Using PBEsol in GPAW, we calculated the electron affinity, minimum direct gap and ionisation energy of 10 films with (110) faces, and the results are collected in the table below. Before any of these values were calculated, the structures were relaxed using PBE.

| crystal | crystal structure | film | electron affinity (eV) | minimum direct gap (eV) | ionisation energy (eV) |
|---|---|---|---|---|---|
| InCuSe2(110) | I-42d | 6.2 Å | 4.45 | 0.92 | 5.2 |
| InAs(110) | zinc blende | 10.9 Å | 4.35 | 0.54 | 4.9 |
| HfSnS4(110) | Imma | 10.4 Å | 5.25 | 1.01 | 6.2 |
| YN(110) | rock salt | 3.5 Å | 1.89 | 0.90 | 2.8 |
| In2SbAs(110) | – | 9 Å, As at the surface | 4.22 | 0.56 | 4.8 |
| CaHF(110) | half-Heusler | 5.8 Å | 0.78 | 4.30 | 4.6 |
| CsRbPtCl6(110) | F-43m | 14.7 Å | 4.99 | 1.81 | 6.8 |
| HfC(110) | zinc blende | 7.1 Å | 3.06 | 0.36 | 3.4 |
| GaAs(110) | zinc blende | 12.2 Å | 3.98 | 0.90 | 4.9 |
| CdSiAs2(110) | I-42d | 4.2 Å | 4.40 | 1.03 | 5.4 |

Where the ionisation energy is higher, the electron affinity is usually larger as well. One pair that breaks the pattern is CaHF(110) and YN(110). Although CaHF(110) has a higher ionisation energy (4.6 eV, compared with 2.8 eV for YN(110)), its electron affinity is smaller (0.78 eV, compared with 1.89 eV).